Band gaps for a set of crystals of three elements

Below are calculated values of band gaps for 17 crystals of three elements. The calculations used PBE+U in Quantum ESPRESSO 7.5. All calculations start from structures that had been relaxed with PBE. The mean atomic mass is not a calculated result. It follows from the formula.

```
crystal	structure	mean atomic mass (u)	band gap (eV)
TiSiO4	Cmmm	23	1.350
SiGeO4	Cmmm	27	2.741
TiGe2O6	C2	32	4.030
Li3BiO4	Pmn2_1	37	1.378
HfTi3O8	Immm	38	2.181
Cd2SiO4	I4/mmm	45	0.407
Cu2GeO2	C2/c	46	1.514
Zr3HfO8	Immm	48	3.615
HfTiO4	I4_1md	48	2.624
HfVO4	P-4m2	49	0.000
TaSbO5	P2/m	55	0.511
CdSnO3	R-3	56	0.941
MnCdS2	Cm	58	1.660
HfZnO3	R3c	58	3.567
Ti3Bi4O12	C2/m	62	1.903
SnPbO3	cubic perovskite	75	1.015
HfPbO3	cubic perovskite	87	2.419
```

The band gap ranges from 0.000 eV for HfVO4 to 4.030 eV for TiGe2O6. No clear link between mean atomic mass and band gap appears here. The 3 crystals that contain germanium have a mean band gap of 2.762 eV. The others have a mean of 1.684 eV.